Effective electron mass and minimum direct gap of crystals of four elements

The effective electron mass and minimum direct gap of 11 crystals of four elements follow. They were calculated with VASP, using r2SCAN. Structures: relaxed first with PBEsol, a separate method.

```
crystal             electron mass (mₑ)  minimum direct gap (eV)
Rb2KScF6 (Fm-3m)                  0.53                      7.5
BaSrZr2O6 (P4/mmm)                0.50                      4.1
La2ScAlO6 (I4/m)                  0.67                      4.0
ZrHfTi2O8 (I-4)                   5.18                      3.8
ScAl2BiO6 (P4/mmm)                0.64                      3.1
LiSbSO (R3m)                      0.51                      2.3
RbNaLi2O2 (Pmn2_1)                0.49                      2.1
ScAlInN3 (P3m1)                   0.28                      1.7
YInPb2Se5 (Cmc2_1)                0.26                      1.7
AlIn2AsP2 (Cm)                    0.11                      1.5
GaIn3Cu4O8 (P2/m)                 0.48                      0.8
```

As a rule, the effective electron mass is larger where the minimum direct gap is larger. The rule is not strict. An exception: Rb2KScF6 has a larger minimum direct gap than ZrHfTi2O8 (7.5 eV against 3.8 eV). Its effective electron mass is smaller all the same (0.53 mₑ against 5.18 mₑ). For the 4 crystals that contain indium, the minimum direct gap averages 1.4 eV. The remaining crystals average 3.8 eV. Of all entries, Rb2KScF6 has the largest minimum direct gap: 7.5 eV. At the other end is GaIn3Cu4O8, with 0.8 eV.